Calculated Young's modulus, mean nearest-neighbour distance and bulk modulus of crystals that contain oxygen

All values in the table were calculated with PBEsol+U in the unnamed plane-wave code and give the Young's modulus, mean nearest-neighbour distance and bulk modulus of 8 crystals that contain oxygen.

| crystal | structure | Young's modulus (GPa) | mean nearest-neighbour distance (Å) | bulk modulus (GPa) |
|---|---|---|---|---|
| SnSiO4 | F-43m | 62 | 1.6625 | 110 |
| Ca2CrWO8 | I-4m2 | 77 | 1.8197 | 78 |
| Mg3Zn2CdO6 | P31m | 104 | 1.9920 | 124 |
| KLaZr2O6 | P4/mmm | 221 | 2.2154 | 167 |
| BaCaZr2O6 | Fm-3m | 236 | 2.2421 | 165 |
| Ba2ZrHfO6 | P4/mmm | 254 | 2.2541 | 166 |
| BaCaHf2O6 | Fm-3m | 254 | 2.2294 | 171 |
| Sr2HfGeO6 | Fm-3m | 269 | 2.0887 | 181 |

- The Young's modulus is highest for Sr2HfGeO6 (269 GPa) and lowest for SnSiO4 (62 GPa).
- The crystals with a higher bulk modulus mostly also have a higher Young's modulus.
- Against this tendency, SnSiO4 has a higher bulk modulus than Ca2CrWO8 (110 GPa and 78 GPa) and still a lower Young's modulus (62 GPa and 77 GPa).

These calculations do not show whether all of these crystals can be made, and some exist only on paper.